What follows are the calculated degree of spin polarisation near the Fermi level, maximum atomic spin moment and density of states near the Fermi level of 7 crystals that contain iron. The method was PBEsol, and the program was FLEUR. The mean atomic mass comes from the formula alone, not from the calculations.

| crystal | structure | degree of spin polarisation (%) | mean atomic mass (u) | max. spin moment of an atom (μB) | DOS within 0.2 eV of the Fermi level (states/eV per atom) |
|---|---|---|---|---|---|
| FeRu | Fd-3m | 9.66 | 78.46 | 1.675 | 1.24 |
| Mn3Fe5 | Im-3m | 53.02 | 55.50 | 2.064 | 1.18 |
| Fe3As | Pm-3n | 32.87 | 60.61 | 2.253 | 0.66 |
| Fe2Co5Pt3 | P3m1 | 55.13 | 99.16 | 2.551 | 1.14 |
| Fe6CoNi2Pt | P4mm | 42.79 | 70.65 | 2.763 | 0.90 |
| Fe3Pd2 | I4/mmm | 27.72 | 76.08 | 2.802 | 0.75 |
| Ba2FeMoO6 | Fm-3m | 100.00 | 52.24 | 3.706 | 0.19 |

Crystals with a larger maximum atomic spin moment tend to have a lower density of states near the Fermi level. The tendency does not hold for Fe6CoNi2Pt and Fe3As. Of the two, Fe6CoNi2Pt has the larger maximum atomic spin moment, at 2.763 μB compared with 2.253 μB. But its density of states near the Fermi level of 0.90 states/eV per atom is higher than the 0.66 states/eV per atom of Fe3As. The maximum atomic spin moment is largest for Ba2FeMoO6 (3.706 μB) and smallest for FeRu (1.675 μB).